This table covers 11 films that contain aluminium. For each of them it gives the surface energy, minimum direct gap and electron affinity. The values come from r2SCAN+D3(BJ) calculations run in the unnamed code.

```json
[
  {"crystal": "AlN(11-20)", "crystal structure": "P6_3/mmc", "film": "9.9 Å", "surface energy (J/m²)": 2.5, "minimum direct gap (eV)": 2.6, "electron affinity (eV)": 2.208},
  {"crystal": "Al2O3(10-11)", "crystal structure": "R-3c", "film": "9.9 Å", "surface energy (J/m²)": 2.8, "minimum direct gap (eV)": 4.6, "electron affinity (eV)": 2.867},
  {"crystal": "AlCuO2(10-10)", "crystal structure": "P6_3/mmc", "film": "9.9 Å", "surface energy (J/m²)": 1.4, "minimum direct gap (eV)": 2.4, "electron affinity (eV)": 3.068},
  {"crystal": "ScAl2InN4(11-20)", "crystal structure": "P3m1", "film": "8.3 Å", "surface energy (J/m²)": 1.8, "minimum direct gap (eV)": 1.7, "electron affinity (eV)": 3.149},
  {"crystal": "NbAlO4(010)", "crystal structure": "Pbcn", "film": "5.6 Å", "surface energy (J/m²)": 1.1, "minimum direct gap (eV)": 4.4, "electron affinity (eV)": 3.415},
  {"crystal": "GaAlN2(100)", "crystal structure": "P-4m2", "film": "7.9 Å", "surface energy (J/m²)": 2.5, "minimum direct gap (eV)": 2.6, "electron affinity (eV)": 3.424},
  {"crystal": "Al2InAsN2(11-20)", "crystal structure": "P3m1", "film": "3.5 Å", "surface energy (J/m²)": 0.7, "minimum direct gap (eV)": 2.3, "electron affinity (eV)": 3.603},
  {"crystal": "AlGa2P3(100)", "crystal structure": "Imm2", "film": "11.7 Å", "surface energy (J/m²)": 1.1, "minimum direct gap (eV)": 1.8, "electron affinity (eV)": 4.223},
  {"crystal": "Al2SbP(11-20)", "crystal structure": "R3m", "film": "10.3 Å", "surface energy (J/m²)": 0.8, "minimum direct gap (eV)": 1.2, "electron affinity (eV)": 4.442},
  {"crystal": "GaAlP2(110)", "crystal structure": "I-42d", "film": "9.6 Å", "surface energy (J/m²)": 1.1, "minimum direct gap (eV)": 1.8, "electron affinity (eV)": 4.460},
  {"crystal": "Al2GaAsP2(010)", "crystal structure": "Imm2", "film": "9.8 Å", "surface energy (J/m²)": 1.1, "minimum direct gap (eV)": 1.5, "electron affinity (eV)": 4.472}
]
```

The highest surface energy in the table belongs to Al2O3(10-11), with 2.8 J/m². The lowest belongs to Al2InAsN2(11-20), with 0.7 J/m². The surface energy and the electron affinity tend to move in opposite directions. This holds for most entries.

Al2GaAsP2(010) and Al2InAsN2(11-20) go against this tendency. Al2GaAsP2(010) has the higher surface energy, 1.1 J/m² against 0.7 J/m². Yet its electron affinity is larger, 4.472 eV against 3.603 eV. Split the table into the 4 crystals that contain phosphorus and the others. The mean surface energy is 1.0 J/m² in the first group. It is 1.8 J/m² in the second.